# Elastic constant C12, shear modulus and elastic constant C11 of crystals that contain nickel

We calculate the elastic constant C12, shear modulus and elastic constant C11 of 17 crystals that contain nickel. We use MACE-MPA-0 and run the calculations in MACE. The table below shows the results.

| crystal | C12 (GPa) | shear modulus (GPa) | C11 (GPa) |
|---|---|---|---|
| NiPO4 (P3_121) | 19.1 | 17.3 | 48.5 |
| NiBi4 (P4/nbm) | 41.6 | 10.1 | 96.9 |
| NiAuPdSn (P3m1) | 87.3 | 15.6 | 104.3 |
| Mg3Ni3As4 (P-43m) | 70.6 | 21.4 | 107.8 |
| In2Ni3Au (P-6m2) | 81.5 | 41.3 | 164.8 |
| TaNi2Si2 (I4/mmm) | 164.6 | 45.9 | 184.1 |
| Ni2IrSi6 (I4/mmm) | 132.1 | 45.2 | 231.2 |
| Ni2Pd2SiGe (P-6m2) | 176.5 | 44.4 | 251.7 |
| NiPd (WC type) | 137.4 | 65.0 | 259.6 |
| Ni4Si3Ge (R3) | 131.6 | 55.2 | 264.8 |
| ZrNi2Sn (P6_3/mmc) | 135.5 | 77.0 | 278.2 |
| NiCuPtMo9 (P4mm) | 216.8 | 58.7 | 302.2 |
| Fe3Ni4Pt (R-3m) | 129.2 | 80.2 | 307.8 |
| AlNiRuMo (P4mm) | 103.7 | 89.5 | 323.6 |
| Ni6WMo (P-6m2) | 145.9 | 88.5 | 330.1 |
| MnFe2Ni9 (P-3m1) | 139.4 | 100.9 | 361.3 |
| NiIr2Ru (P3m1) | 234.8 | 146.0 | 581.6 |

NiBi4 shows the lowest shear modulus, 10.1 GPa. NiIr2Ru shows the highest, 146.0 GPa. Crystals with a higher elastic constant C11 mostly have a higher shear modulus as well. TaNi2Si2 has an elastic constant C11 of 184.1 GPa and a shear modulus of 45.9 GPa. Ni2Pd2SiGe has a higher elastic constant C11, 251.7 GPa. Its shear modulus, 44.4 GPa, is nonetheless lower. This pair goes against the trend.